Computed gap between filled and empty levels and defect formation energy across point defects in crystals that contain cadmium

Here you will find 13 point defects in crystals that contain cadmium with their gap between filled and empty levels and defect formation energy, each value calculated using PBEsol as implemented in Quantum ESPRESSO.

| crystal | crystal structure | defect | gap between filled and empty levels (eV) | defect formation energy (eV) |
|---|---|---|---|---|
| BeCdSeS | Pmm2 | F interstitial, cell of 33 atoms | 0.000 | -2.0 |
| Cd5Te3Se2 | Cm | Se-on-Te antisite (site 2 of 3), cell of 30 atoms | 0.394 | -0.4 |
| Cd4SeS3 | P3m1 | S-on-Se antisite, cell of 32 atoms | 0.744 | -0.2 |
| Ga2Cd3O6 | R3m | Cu interstitial, cell of 34 atoms | 0.000 | 0.3 |
| Cd2TeSe | P-4m2 | Te-on-Se antisite, cell of 32 atoms | 0.435 | 0.4 |
| Cd5HgTeSe5 | P3m1 | Te-on-Se antisite (site 5 of 5), cell of 36 atoms | 0.000 | 0.4 |
| Cd3HgTe4 | Pm | Hg-on-Cd antisite (site 2 of 3), cell of 32 atoms | 0.123 | 0.5 |
| CaCd2Sb2 | P-3m1 | Cd vacancy, cell of 29 atoms | 0.000 | 1.1 |
| Cd2AsP3 | C2 | As-on-Cd antisite, cell of 24 atoms | 0.000 | 1.7 |
| Zn3Cd2S5 | R3m | S vacancy (site 2 of 5), cell of 29 atoms | 1.325 | 3.2 |
| MgZn2CdO4 | P3m1 | O vacancy (next to 1 Cd and 3 Zn), cell of 31 atoms | 1.429 | 3.4 |
| Zn6Cd2SeS7 | P3m1 | Zn vacancy (site 3 of 6), cell of 47 atoms | 0.000 | 4.0 |
| ZnIn4CdO8 | F-43m | In vacancy, cell of 27 atoms | 0.000 | 8.6 |

If you sort the entries by defect formation energy, the gap between filled and empty levels does not follow any clear pattern. A mean defect formation energy of 4.8 eV is found for the 4 crystals that contain zinc, against 0.2 eV for the remaining ones. Only neutral defects are considered, and the energies assume atoms are exchanged with the pure elements.